### Crystals of three elements and their calculated band gaps

This table reports calculated band gaps for 10 crystals of three elements. The calculations were made with HSE06@PBE in GPAW 26.7.0. The geometry of each crystal comes from a prior relaxation with r2SCAN. Unlike the other columns, the mean atomic mass was not calculated but derived from the formula of each crystal.

| crystal | structure | band gap (eV) | mean atomic mass (u) |
|---|---|---|---|
| Al2SbP | P3m1 | 0.93 | 51.7 |
| Na2HgSe2 | I4/mmm | 1.88 | 80.9 |
| LuAgSe2 | P2_12_12_1 | 2.20 | 110.2 |
| AlInP2 | I-42d | 2.35 | 50.9 |
| Hf2N2O | P-1 | 3.18 | 80.2 |
| K3TeF | Pm-3m | 3.30 | 52.8 |
| HfSnO4 | Cm | 4.36 | 60.2 |
| YNbO4 | P2_1 | 4.70 | 41.0 |
| LiGaO2 | I4_1/amd | 5.11 | 27.2 |
| Cs3BrCl2 | P-3m1 | 5.67 | 91.6 |

The band gap is largest for Cs3BrCl2 and smallest for Al2SbP, with values of 5.67 eV and 0.93 eV. No clear trend links the mean atomic masses in the table to the band gaps.